The table covers 7 point defects in crystals that contain palladium. Their distance to the site's neighbours, density of states near the Fermi level and change in volume per atom were obtained from calculations with r2SCAN in VASP 6.6.1.

| crystal | crystal structure | defect | mean distance to neighbours (Å) | DOS within 0.4 eV of the Fermi level (states/eV per atom) | change in volume (%) |
|---|---|---|---|---|---|
| Pd | fcc | 6.25% Re | 2.719 | 1.243 | -0.8 |
| PdIrGe | P4/nmm | Si-doped, cell of 24 atoms | 2.386 | 0.591 | -0.5 |
| BaPd2As2 | P4/mmm | 25% K | 3.538 | 0.550 | -1.1 |
| PdTe | NiAs type | Br-doped, cell of 32 atoms | 2.922 | 0.519 | 0.0 |
| CuPd2Sn | P4/mmm | 25% Pb | 2.843 | 0.384 | 1.5 |
| PdSbSe | P2_13 | Br-doped, cell of 24 atoms | 2.769 | 0.349 | 1.4 |
| PdIrSi2 | Pmn2_1 | 25% Zn | 2.654 | 0.271 | 0.3 |

Where the change in volume per atom is larger, the density of states near the Fermi level is usually lower. Compare CuPd2Sn with 25% Pb and PdIrSi2 with 25% Zn: change in volume per atom 1.5 % and 0.3 %, density of states near the Fermi level 0.384 states/eV per atom and 0.271 states/eV per atom. Despite the larger change in volume per atom, CuPd2Sn with 25% Pb has the higher density of states near the Fermi level. In the table, PdIrSi2 with 25% Zn has the lowest density of states near the Fermi level, 0.271 states/eV per atom, and Pd with 6.25% Re the highest, 1.243 states/eV per atom.